Debye temperature, Poisson's ratio and effective electron mass of crystals of space group P2_1/c

This table gives calculated Debye temperature, Poisson's ratio and effective electron mass for 6 crystals of space group P2_1/c. All values come from PBEsol calculations that we run in the unnamed code.

| crystal | elastic Debye temperature (K) | Poisson's ratio | electron mass (mₑ) |
|---|---|---|---|
| RuOsP4 | 598 | 0.2108 | 0.73 |
| BeCuN | 481 | 0.3563 | 0.47 |
| BeAgN | 373 | 0.3471 | 0.41 |
| IrSnSe | 326 | 0.2604 | 2.74 |
| NaSb | 154 | 0.3305 | 0.25 |
| RbSeCF3 | 135 | 0.3117 | 0.48 |

The effective electron mass and the Poisson's ratio mostly move in opposite directions: a larger effective electron mass usually comes with a lower Poisson's ratio. The trend breaks for BeCuN and NaSb. Although the effective electron mass of BeCuN is larger (0.47 mₑ, compared with 0.25 mₑ for NaSb), the Poisson's ratio of BeCuN is higher (0.3563, compared with 0.3305). Of all the crystals here, IrSnSe shows the largest effective electron mass, at 2.74 mₑ, while NaSb shows the smallest effective electron mass, at 0.25 mₑ.